### Table of formation energy, band gap on the k-point mesh and net spin moment per atom for crystals that contain iodine

This table gives calculated formation energy, band gap on the k-point mesh and net spin moment per atom for 11 crystals that contain iodine. The calculations used PBE+U and were run in VASP. A gap below 0.1 eV counts as zero.

| crystal | structure | formation energy (eV/atom) | gap on the k-point mesh (eV) | net moment per atom (μB) |
|---|---|---|---|---|
| Sr4Mn6IO18 | I23 | −2.034 | 0.00 | 0.4 |
| MnI2O7 | Cmcm | −1.049 | 0.23 | 0.3 |
| NiCu2I6O18 | P-1 | −0.832 | 0.65 | 0.1 |
| MnAg3I6O18 | P-1 | −0.861 | 0.78 | 0.1 |
| Na2CrI6O18 | P-1 | −1.116 | 1.02 | 0.1 |
| Rb2CrI6O18 | P-1 | −1.154 | 0.90 | 0.1 |
| Rb2VI6O18 | P-1 | −1.215 | 1.77 | 0.0 |
| VTl2I6O18 | P-1 | −1.060 | 1.72 | 0.0 |
| FeI3O9 | P6_3 | −0.984 | 2.66 | 0.0 |
| RbVI2O8 | P-1 | −1.483 | 2.75 | 0.0 |
| GdIO | Fddd | −2.538 | 1.16 | 0.0 |

In most cases, a crystal with a larger net spin moment per atom than another has the smaller band gap on the k-point mesh of the two. At 2.75 eV, RbVI2O8 has the largest band gap on the k-point mesh in the table, and Sr4Mn6IO18, at 0.00 eV, has the smallest. A mean band gap on the k-point mesh of 0.34 eV is found for the 3 crystals that contain manganese, against 1.58 eV for all others in the table.